Density and band gap of crystals of three elements

Below are calculated values of the density and band gap for 12 crystals of three elements. The method throughout was r2SCAN+D3(BJ), run in the unnamed code. Mean atomic masses are worked out from the formulae alone and are not part of the computed results.

| crystal | structure | mean atomic mass (u) | density (g/cm³) | band gap (eV) |
|---|---|---|---|---|
| Bi4TeSe5 | R3m | 135.84 | 7.535 | 0.48 |
| NbTeSe | P-3m1 | 99.83 | 6.779 | 0.00 |
| Ga2CdAs2 | Cmmm | 80.34 | 6.583 | 0.00 |
| Hf2SeS3 | Cm | 88.69 | 6.365 | 1.17 |
| YIO | P4/nmm | 77.27 | 5.423 | 3.91 |
| Pt2Sn3S10 | C2/m | 71.13 | 5.420 | 1.56 |
| Nb2SO3 | Pm | 44.31 | 4.955 | 0.00 |
| LaBr2Cl | Pm | 83.54 | 4.718 | 3.75 |
| BaTiF6 | R-3m | 37.40 | 4.394 | 5.05 |
| Te3C4N5 | P-1 | 41.74 | 4.230 | 0.00 |
| SiGe3O8 | P3m1 | 31.16 | 2.640 | 4.36 |
| H7C11N | P2_1/c | 8.06 | 1.478 | 2.27 |

Taken across the table, the crystals with the higher density mostly show the higher mean atomic mass too. Compare YIO and LaBr2Cl. Although YIO has the higher density (5.423 g/cm³, with 4.718 g/cm³ for LaBr2Cl), its mean atomic mass is lower, at 77.27 u against 83.54 u. The atoms of LaBr2Cl are heavier than those of YIO but occupy 29.40 Å³ each against 23.66 Å³. The extra room is what makes LaBr2Cl the less dense crystal. Of the crystals listed, Bi4TeSe5 has the highest density, at 7.535 g/cm³, whilst H7C11N has the lowest, at 1.478 g/cm³.